# Molybdenum-doped crystals: density of states near the Fermi level, distance to the site's neighbours and change in volume per atom

Listed here are 12 molybdenum-doped crystals together with their density of states near the Fermi level, distance to the site's neighbours and change in volume per atom. The calculations used r2SCAN as implemented in the unnamed code.

```
crystal	crystal structure	defect	DOS within 0.4 eV of the Fermi level (states/eV per atom)	mean distance to neighbours (Å)	change in volume (%)
Zr2Hf3N5	R-3m	Mo-doped, cell of 30 atoms	0.26	2.3109	-0.606
NbSiC2	P3m1	Mo-doped, cell of 32 atoms	0.29	2.0156	-0.864
NbB2	P6/mmm	Mo-doped, cell of 24 atoms	0.32	2.4307	-0.742
Zr2HfTiSi4	Pm	Mo-doped, cell of 32 atoms	0.34	2.6857	-0.536
VB2	P6/mmm	Mo-doped, cell of 24 atoms	0.37	2.3310	1.717
VO2	P4_2/mnm	Mo-doped, cell of 24 atoms	0.37	1.9261	2.841
Nb3Ru	P4/mmm	Mo-doped, cell of 32 atoms	0.57	2.7632	-0.387
TiCr2	cubic Laves	Mo-doped, cell of 24 atoms	0.62	2.4820	1.668
TiS	NiAs type	Mo-doped, cell of 36 atoms	0.62	2.4910	-0.217
Nb2Ni	I4/mcm	Mo-doped, cell of 24 atoms	0.99	2.9700	-0.699
VRh	P4/mmm	Mo-doped, cell of 32 atoms	1.00	2.6766	0.587
V3Pt	Pm-3n	Mo-doped, cell of 32 atoms	1.15	2.8028	0.600
```

Of all entries, Mo-doped Nb2Ni has the largest distance to the site's neighbours (2.9700 Å) and Mo-doped VO2 the smallest (1.9261 Å). As a rule, the entries with a higher density of states near the Fermi level are also those with a larger distance to the site's neighbours. The trend does not hold for Mo-doped TiCr2 and Mo-doped Zr2HfTiSi4. Although the density of states near the Fermi level of Mo-doped TiCr2 is higher (0.62 states/eV per atom versus 0.34 states/eV per atom), its distance to the site's neighbours is smaller (2.4820 Å versus 2.6857 Å). The tendency also fails for Mo-doped VO2 and Mo-doped NbB2. Although Mo-doped VO2 has the higher density of states near the Fermi level of the two (0.37 states/eV per atom versus 0.32 states/eV per atom), its distance to the site's neighbours is smaller: 1.9261 Å against 2.4307 Å.